A table of minimum direct gaps for crystals of two elements

The values in the table below are the minimum direct gaps of 18 crystals of two elements, calculated with PBEsol using Elk 10.4.9. The mean atomic mass in the table is not a result of the calculations but follows directly from the formula.

| crystal | minimum direct gap (eV) | mean atomic mass (u) |
|---|---|---|
| Na3Sb (Fm-3m) | 0.5 | 48 |
| NbN (I4_1md) | 0.6 | 53 |
| MoN2 (P6_3/mmc) | 1.3 | 41 |
| AgH (wurtzite) | 2.0 | 54 |
| Na2S (Pnma) | 2.1 | 26 |
| Li3Sb (Fm-3m) | 2.5 | 36 |
| NaI (CsCl type) | 2.7 | 75 |
| Ga2O3 (R-3c) | 2.9 | 37 |
| BAs (zinc blende) | 3.2 | 43 |
| BP (zinc blende) | 3.4 | 21 |
| ZrO2 (rutile) | 3.6 | 41 |
| SiC (wurtzite) | 3.9 | 20 |
| AlN (zinc blende) | 4.1 | 20 |
| LiCl (wurtzite) | 5.8 | 21 |
| SiO2 (I4_1/amd) | 6.7 | 20 |
| BN (wurtzite) | 8.2 | 12 |
| AlF3 (ReO3 type) | 8.4 | 21 |
| BN (zinc blende) | 8.8 | 12 |

BN (zinc blende) comes out with the largest minimum direct gap in the table (8.8 eV), and Na3Sb with the smallest minimum direct gap (0.5 eV). The mean atomic mass and the minimum direct gap broadly run against each other here, so that a higher mean atomic mass usually comes with a smaller minimum direct gap. An example that does not follow the pattern is NaI, whose mean atomic mass of 75 u exceeds the 41 u of MoN2, while the minimum direct gap of NaI (2.7 eV) is larger than that of MoN2 (1.3 eV). BAs is likewise out of line when set next to Na2S. It has the higher mean atomic mass of the two (43 u, against 26 u for Na2S), while its minimum direct gap of 3.2 eV is larger than the 2.1 eV found for Na2S. With each step down the group for the one element that changes, the minimum direct gap decreases, as the series BN (zinc blende) 8.8 eV, BP 3.4 eV, BAs 3.2 eV shows. If you separate out the 3 crystals that contain sodium, their mean minimum direct gap is 1.8 eV, against 4.4 eV for the remaining ones.